Results for films with (100) faces: density of states near the Fermi level and maximum atomic spin moment

This table covers 10 films with (100) faces. For each of them it gives the density of states near the Fermi level and maximum atomic spin moment. The values come from WC calculations run in FLEUR. Each crystal structure was first relaxed with PBEsol. The present values were calculated afterwards.

| crystal | crystal structure | film | DOS within 0.2 eV of the Fermi level (states/eV per atom) | max. spin moment of an atom (μB) |
|---|---|---|---|---|
| Ni3Pd2(100) | – | 7 Å, Pd at the surface | 1.6 | 0.9 |
| Ni3AuPd(100) | – | 7 Å, Au at the surface | 1.6 | 0.8 |
| Co2NiCu(100) | I4/mmm | 6.9 Å | 1.3 | 1.8 |
| Zr3TiZnPt(100) | – | 11 Å, Ti at the surface | 1.3 | 0.4 |
| Fe2CoNi(100) | Pmma | 7.0 Å | 1.2 | 2.9 |
| NiCu(100) | – | 8 Å, Cu at the surface | 1.2 | 0.3 |
| TiVSi2(100) | – | 7 Å, V at the surface | 0.9 | 0.2 |
| CoCu2(100) | I4/mmm | 6.1 Å | 0.9 | 1.7 |
| LuTi2Ge2Sb(100) | – | 7 Å, Lu at the surface | 0.8 | 0.4 |
| VAl3(100) | I4/mmm | 7.5 Å | 0.7 | 0.8 |

Sorting the crystals by density of states near the Fermi level does not put them in any clear order of maximum atomic spin moment. Sorted by maximum atomic spin moment, the table starts with TiVSi2(100) at 0.2 μB. It ends with Fe2CoNi(100) at 2.9 μB. Taken together, the 3 crystals that contain cobalt average 2.1 μB in maximum atomic spin moment. The remaining crystals average 0.5 μB.